For 7 crystals that contain zinc, the table gives the band gap and volume per atom. The values come from calculations with HSE12s, carried out in VASP 6.6.1. Unlike the other columns, the mean atomic mass requires no calculation beyond the formula.

| crystal | band gap (eV) | volume per atom (Å³) | mean atomic mass (u) |
|---|---|---|---|
| ZnSnAs2 (I-42d) | 0.8 | 25.3 | 83.48 |
| ZnCdO2 (P-6m2) | 1.5 | 13.5 | 52.45 |
| ZnBeGeSnP4 (I-4) | 1.8 | 19.9 | 48.70 |
| Zn2GeSnP4 (I-4) | 2.0 | 21.4 | 55.75 |
| Zn2GaCuS4 (I-42m) | 2.9 | 19.5 | 49.03 |
| ZnO (P6_3/mmc) | 3.1 | 11.3 | 40.69 |
| ZnBeGaCuS4 (I-4) | 3.5 | 17.9 | 41.99 |

Among these crystals, ZnSnAs2 reaches the largest volume per atom. The crystal with the smallest volume per atom is ZnO. Where the volume per atom is larger, the mean atomic mass is usually higher too. Compare ZnBeGeSnP4 with ZnCdO2. The volume per atom is 19.9 Å³ for ZnBeGeSnP4 and 13.5 Å³ for ZnCdO2. The mean atomic mass, however, is 48.70 u for ZnBeGeSnP4 and 52.45 u for ZnCdO2, so it is lower for ZnBeGeSnP4. A mean volume per atom of 22.2 Å³ holds for the 3 crystals that contain tin. The rest have a mean of 15.6 Å³.